Calculated maximum atomic spin moment and density of states near the Fermi level of films that contain manganese

The following table brings together 9 films that contain manganese, with maximum atomic spin moment and density of states near the Fermi level for each, as calculated with PBEsol in the program FLEUR. The geometry of each crystal came from an earlier relaxation with LDA, a method other than the one used for the values here.

\begin{tabular}{lrrrr}
\hline
crystal & crystal structure & film & max. spin moment of an atom (μB) & DOS within 0.2 eV of the Fermi level (states/eV per atom) \\
\hline
MnZnSe2(001) & – & 10 Å, Zn at the surface & 3.8 & 0.4 \\
Mn5Ga3Sn2(110) & – & 9 Å, Sn at the surface & 2.5 & 0.5 \\
Mn5Al2Ga3(110) & – & 9 Å, Al at the surface & 2.5 & 0.6 \\
Mn5Ga3Pt2(110) & – & 9 Å, Pt at the surface & 3.5 & 0.7 \\
MnGa(110) & – & 9 Å, Ga at the surface & 2.7 & 0.7 \\
MnZn2Ni(110) & P4/mmm & 7.4 Å & 3.1 & 0.7 \\
MnSe(001) & – & 10 Å, Mn at the surface & 3.8 & 0.8 \\
MnFeSe2(001) & – & 10 Å, Fe at the surface & 3.5 & 1.1 \\
MnFe2Ni(110) & P4/mmm & 3.4 Å & 3.0 & 1.4 \\
\hline
\end{tabular}

The highest density of states near the Fermi level in the table belongs to MnFe2Ni(110), at 1.4 states/eV per atom, while MnZnSe2(001) sits at the other end with 0.4 states/eV per atom. In this set of crystals, the density of states near the Fermi level does not appear to depend in any clear way on the maximum atomic spin moment.